Here are 8 crystals that contain germanium with their mean nearest-neighbour distance, effective electron mass and effective hole mass. None of these numbers were measured. They come from PBEsol calculations run in SIESTA.

| crystal | mean nearest-neighbour distance (Å) | electron mass (mₑ) | hole mass (mₑ) |
|---|---|---|---|
| GaInGeO4 (R3m) | 2.0412 | 0.2 | 3.31 |
| MgZnGe2O6 (R3) | 1.9185 | 0.3 | 2.38 |
| HfGeO4 (I4_1/amd) | 1.8260 | 0.4 | 2.20 |
| SiGeO4 (P6_3) | 1.6476 | 1.2 | 2.05 |
| ZnGeO3 (R-3) | 1.9176 | 0.2 | 2.02 |
| GeO2 (rutile) | 1.9043 | 0.2 | 1.28 |
| Mg2Zn2SiGeO8 (Imm2) | 1.8302 | 0.3 | 1.17 |
| SiGeC6 (P-4m2) | 1.7096 | 0.5 | 0.42 |

At the top for mean nearest-neighbour distance stands GaInGeO4, with 2.0412 Å. At the bottom stands SiGeO4, with 1.6476 Å. Sort the crystals by mean nearest-neighbour distance, and the effective electron mass mostly falls as you go. MgZnGe2O6 and GeO2 go against the trend. The mean nearest-neighbour distance is 1.9185 Å for MgZnGe2O6 and 1.9043 Å for GeO2. But the effective electron mass is 0.3 mₑ for MgZnGe2O6 and 0.2 mₑ for GeO2, so it is larger for MgZnGe2O6.